We calculated the minimum direct gap and volume per atom of 7 crystals of space group Pc. The calculations used LDA and were run in VASP 6.6.1. Unlike the other columns, the mean atomic mass was not calculated. It is taken from the formula.

```
crystal	mean atomic mass (u)	minimum direct gap (eV)	volume per atom (Å³)
HfTiO4	48.4	2.950	10.421
ZrTiO4	33.8	2.975	10.605
Mg2SiGeN4	25.7	3.796	10.960
LuTaO4	70.0	3.601	11.519
Os2P2NF	79.2	0.467	12.647
SiGeO4	27.5	4.640	14.469
SnSiO4	35.1	2.679	15.230
```

No clear link between the volume per atom and the minimum direct gap appears in these results. The largest volume per atom belongs to SnSiO4, at 15.230 Å³. The smallest belongs to HfTiO4, at 10.421 Å³. Of the crystals in the table, 3 contain silicon. They average 13.553 Å³ in volume per atom. The remaining crystals average 11.298 Å³.